Here are 6 crystals of space group Pbca with their formation energy, density and lattice parameter a, calculated with LDA using CP2K. As for the mean atomic mass, that is taken from the formula rather than calculated.

```
crystal	formation energy (eV/atom)	mean atomic mass (u)	density (g/cm³)	a (Å)
TiO2	-3.40	26.6	4.264	5.073
AgF2	-1.21	48.6	6.207	5.149
ZnSb	0.00	93.6	6.674	6.121
CdAs	-0.04	93.7	6.804	5.926
ZnSn	0.18	92.0	6.941	4.701
ZnBi	0.14	137.2	8.920	6.341
```

Of all the crystals here, ZnBi has the largest lattice parameter a (6.341 Å) and ZnSn the smallest (4.701 Å). Crystals with a higher mean atomic mass mostly have a larger lattice parameter a as well, though not in every case.

CdAs doesn't follow this. Its mean atomic mass is higher than that of ZnSb (93.7 u against 93.6 u), yet its lattice parameter a, 5.926 Å, is smaller than the 6.121 Å of ZnSb. For ZnSb and ZnSn, a similar mean atomic mass (93.6 u, 92.0 u) goes with a clearly different lattice parameter a (6.121 Å, 4.701 Å).